### Calculated net spin moment per atom and mean nearest-neighbour distance of films that contain platinum

We report the net spin moment per atom and mean nearest-neighbour distance of 13 films that contain platinum, calculated at the PBEsol level with GPAW.

| crystal | crystal structure | film | net moment per atom (μB) | mean nearest-neighbour distance (Å) |
|---|---|---|---|---|
| CrPtBiSb(10-10) | – | 7 Å, Bi at the surface | 0.81 | 2.70 |
| Fe2NiPt(110) | Pmmm | 6.4 Å | 1.70 | 2.49 |
| CrPtSbAs(10-10) | – | 7 Å, As at the surface | 0.81 | 2.61 |
| Fe3Co5Pt2(110) | – | 10 Å, Pt at the surface | 1.74 | 2.40 |
| CrPtTe4(10-10) | P-3m1 | 10.3 Å | 0.44 | 2.62 |
| AlCoPtIr(110) | – | 8 Å, Pt at the surface | 0.34 | 2.49 |
| CoNi2CuPt(001) | – | 12 Å, Pt at the surface | 0.58 | 2.44 |
| VPt3(100) | I4/mmm | 3.8 Å | 0.22 | 2.53 |
| VPtSi(10-10) | P6_3/mmc | 10.9 Å | 0.06 | 2.42 |
| Fe3Pt(111) | Cu3Au type | 4.2 Å | 2.22 | 2.57 |
| Ni3Pt(110) | P4/mmm | 7.4 Å | 0.58 | 2.41 |
| FeNi2Pt(110) | Pmmm | 6.3 Å | 1.20 | 2.49 |
| MnPt(110) | P4/mmm | 10.1 Å | 2.18 | 2.64 |

The largest net spin moment per atom in the table belongs to Fe3Pt(111) (2.22 μB), and the smallest to VPtSi(10-10) (0.06 μB). The data provide no clear evidence of a correlation between the mean nearest-neighbour distance and the net spin moment per atom. The mean nearest-neighbour distance of Fe3Co5Pt2(110) (2.40 Å) is very close to that of Ni3Pt(110) (2.41 Å), whereas their net spin moments per atom are distinctly different, at 1.74 μB and 0.58 μB respectively. Among the 4 crystals that contain iron, the mean net spin moment per atom is 1.72 μB. The remaining crystals have a mean of 0.67 μB.